Data brief on crystals that contain iridium: mean nearest-neighbour distance and elastic constant C13

The table holds calculated mean nearest-neighbour distance and elastic constant C13 for 11 crystals that contain iridium. All runs used r2SCAN in the unnamed plane-wave code.

| crystal | structure | mean nearest-neighbour distance (Å) | C13 (GPa) |
|---|---|---|---|
| TiIr2W | P4/mmm | 2.736 | 205.9 |
| IrRu | P4/mmm | 2.692 | 234.5 |
| PtRhIr2 | P4mm | 2.690 | 224.7 |
| TaAlIr2 | P4/mmm | 2.640 | 186.8 |
| CuPtIrRu | P4mm | 2.635 | 193.3 |
| Ti2Co3Ir3 | R-3m | 2.617 | 138.2 |
| TaAlNiIr | P4mm | 2.562 | 171.2 |
| Al3NiPtIr | P4mm | 2.551 | 186.8 |
| AlCuIr | P3m1 | 2.543 | 115.3 |
| Ir4SiGe3 | R3 | 2.521 | 190.9 |
| Al2RhIr | P3m1 | 2.489 | 92.0 |

The largest mean nearest-neighbour distance in the table belongs to TiIr2W, at 2.736 Å, and the smallest to Al2RhIr, at 2.489 Å. The elastic constant C13 and the mean nearest-neighbour distance tend to rise together in this table. Compare Ir4SiGe3 with Ti2Co3Ir3: Ir4SiGe3 has the higher elastic constant C13 (190.9 GPa versus 138.2 GPa), but a mean nearest-neighbour distance (2.521 Å) that is smaller than that of Ti2Co3Ir3 (2.617 Å).